## Point defects in crystals that contain nitrogen: maximum shift of a host atom, defect formation energy, outward shift of the neighbours and density of states near the Fermi level

Listed below are the maximum shift of a host atom, defect formation energy, outward shift of the neighbours and density of states near the Fermi level of 11 point defects in crystals that contain nitrogen, as calculated in VASP 6.6.1 with PBEsol.

```
crystal   crystal structure                                                                        defect  max. shift of a host atom (Å)  defect formation energy (eV)  mean outward shift of neighbours (Å)  DOS within 0.4 eV of the Fermi level (states/eV per atom)
ZrNb2CN2             I4/mmm                                                  Zr vacancy, cell of 29 atoms                          0.085                         4.459                                -0.012                                                        0.3
HfTi4N5                C2/m                           N vacancy (next to 1 Hf and 5 Ti), cell of 29 atoms                          0.086                         3.031                                 0.071                                                        0.4
ZrHfCN                  R3m                                                  Zr vacancy, cell of 27 atoms                          0.123                         5.743                                 0.105                                                        0.2
Zr2CN                P4/nmm                                             C-on-N antisite, cell of 32 atoms                          0.024                         1.984                                -0.012                                                        0.2
HfTi2N3               P-3m1                                                  Hf vacancy, cell of 23 atoms                          0.095                         3.064                                 0.061                                                        0.3
Cu2NF                 P-4m2                                                   N vacancy, cell of 31 atoms                          0.495                        -1.248                                -0.231                                                        0.4
TaWN2                 P-6m2  W-on-Ta antisite, −1.2% biaxial strain in the (0001) plane, cell of 36 atoms                          0.012                         1.905                                -0.005                                                        0.4
ZrHfNbN3               I4mm                                           Nb-on-Hf antisite, cell of 30 atoms                          0.059                         1.612                                 0.033                                                        0.3
Ti3CN2                 Immm                                    Ti vacancy (site 1 of 2), cell of 29 atoms                          0.084                         5.226                                 0.069                                                        0.3
Zr5CN4                 R-3m                                    Zr vacancy (site 1 of 3), cell of 29 atoms                          0.118                         3.958                                 0.108                                                        0.2
HfMoCN                  P-6                             Mo-on-Hf antisite (3-fold site), cell of 36 atoms                          0.106                         1.741                                -0.102                                                        0.3
```

- Of the crystals in the table, the Zr vacancy in ZrHfCN has the highest defect formation energy (5.743 eV) and the N vacancy in Cu2NF the lowest (-1.248 eV).
- The outward shift of the neighbours and the defect formation energy tend to increase together: crystals with a larger outward shift of the neighbours mostly show a higher defect formation energy.
- The tendency does not hold for the N vacancy in HfTi4N5 and the Zr vacancy in ZrNb2CN2. The outward shift of the neighbours is 0.071 Å for the N vacancy in HfTi4N5 and -0.012 Å for the Zr vacancy in ZrNb2CN2, but the defect formation energy of the N vacancy in HfTi4N5, 3.031 eV, is lower than the 4.459 eV of the Zr vacancy in ZrNb2CN2.
- The mean defect formation energy is 3.852 eV for the 6 crystals that contain carbon and 1.673 eV for those that do not.

All defects are neutral, and their energies refer to the exchange of atoms with the pure elements.